### Crystals of three elements: computed elastic constant C33, effective hole mass, bulk modulus and volume per atom

For 11 crystals of three elements, elastic constant C33, effective hole mass, bulk modulus and volume per atom were calculated with PBEsol in VASP. The table sums up what came out.

```
crystal           C33 (GPa)  hole mass (mₑ)  bulk modulus (GPa)  volume per atom (Å³)
LiSe3I (P6_3)            23           1.582                6.11                  38.9
CsGeI3 (R3m)             24           0.052               17.11                  39.9
YPS4 (I-4)               36           0.564               30.34                  22.1
KSnP (P6_3mc)            48           0.384               31.39                  28.8
Ca2PBr (R-3m)            58           0.665               38.16                  26.2
Al2InSb3 (P3m1)          95           0.113               49.87                  31.0
Mg2PCl (P-6m2)          136           0.622               50.65                  22.4
Al3InSb4 (P-4m2)         74           0.137               51.04                  30.6
Mg3Hg2S5 (I-4m2)         66           0.495               58.72                  23.7
ZnCd2S3 (P3m1)          116           0.315               65.25                  22.9
AlGa4N5 (I-4)           274           0.432              191.47                  11.2
```

AlGa4N5 comes out on top for elastic constant C33 with 274 GPa, while LiSe3I sits at the bottom with 23 GPa. In most cases a higher bulk modulus goes along with a higher elastic constant C33.

Compare Mg3Hg2S5 with Al2InSb3: Mg3Hg2S5 has the higher bulk modulus, 58.72 GPa against 49.87 GPa, and still its elastic constant C33 is lower, 66 GPa against 95 GPa. The 3 crystals that contain aluminium have a mean elastic constant C33 of 148 GPa, against 63 GPa for the rest.